A comparison of density of states near the Fermi level, density and volume per atom in crystals that contain molybdenum

Using the unnamed code with PBEsol, the density of states near the Fermi level, density and volume per atom were calculated for 9 crystals that contain molybdenum, and the results are collected in the table below. It should be said that the mean atomic mass is taken from the formula and not from the calculations.

| crystal | structure | mean atomic mass (u) | DOS within 0.2 eV of the Fermi level (states/eV per atom) | density (g/cm³) | volume per atom (Å³) |
|---|---|---|---|---|---|
| CoMoSi4 | Cmmm | 44.5 | 0.6 | 5.83 | 12.7 |
| GaMoO4 | Cmmm | 38.3 | 0.2 | 6.10 | 10.4 |
| TiMoC | I-4m2 | 51.9 | 0.6 | 6.83 | 12.6 |
| AlMo | Cmmm | 61.5 | 0.6 | 6.84 | 14.9 |
| RuMoSiC | P3m1 | 59.3 | 1.0 | 8.32 | 11.8 |
| MoAs | Pnma | 85.4 | 0.6 | 8.95 | 15.9 |
| TiNbRhMo | F-43m | 84.9 | 0.5 | 9.20 | 15.3 |
| Mo2AsN | P-6m2 | 70.2 | 0.5 | 9.25 | 12.6 |
| NbWMo2 | P4/mmm | 117.2 | 0.5 | 12.26 | 15.9 |

The volume per atom and the mean atomic mass seem to follow each other: in most cases, a crystal with a larger volume per atom also has a higher mean atomic mass. CoMoSi4 departs from this tendency: its volume per atom is larger than that of RuMoSiC (12.7 Å³ against 11.8 Å³), yet its mean atomic mass is lower (44.5 u against 59.3 u).